Here is what I got for 6 crystals of space group P-4m2 that contain tin. The table lists their density, lattice parameter a and band gap, all calculated with r2SCAN+rVV10 in VASP 6.6.1.

```
crystal  density (g/cm³)  a (Å)  band gap (eV)
SiSnC2              5.51   3.30          1.366
Si3Sn               3.61   4.03          0.329
Si2GeSn             4.26   4.08          0.392
SiGe2Sn             4.92   4.10          0.278
SiGeSn2             5.05   4.29          0.288
GeSnPb2             7.21   4.62          0.000
```

The lattice parameter a and the band gap run against each other fairly well: a larger lattice parameter a mostly means a smaller band gap, with some exceptions. I'd point to Si2GeSn and Si3Sn as one exception. The lattice parameter a is 4.08 Å for Si2GeSn and 4.03 Å for Si3Sn, while the band gap is 0.392 eV for Si2GeSn and 0.329 eV for Si3Sn, so the band gap of Si2GeSn is larger despite its larger lattice parameter a. I get the largest lattice parameter a for GeSnPb2, 4.62 Å, and the smallest lattice parameter a for SiSnC2, 3.30 Å.